**Computed volume per atom, elastic constant C44 and bulk modulus for crystals that contain silicon**

Below are 11 crystals that contain silicon. For each one the table gives the volume per atom, elastic constant C44 and bulk modulus, as calculated with PBE in VASP 6.6.1.

```
crystal     structure  volume per atom (Å³)  C44 (GPa)  bulk modulus (GPa)
SiC         rock salt                 8.357     298.04               242.6
SiC              R-3m                11.091     119.53               190.9
FeSi2          P4/mmm                12.515     115.17               183.0
TiNiSi   half-Heusler                14.438     102.21               155.5
PdSi            P2_13                14.533      35.89               149.1
ZrMoSi2          R-3m                17.474      94.99               140.6
Si6SnC            R3m                19.067      53.12                91.9
Si7Sn           P-4m2                22.098      63.60                79.3
Si7Pb           I-42m                22.430      61.53                74.9
Si2Sn           I-4m2                25.172      52.00                64.5
Ca2Si    antifluorite                30.715      19.75                37.0
```

Here the order by bulk modulus is the exact reverse of the order by volume per atom.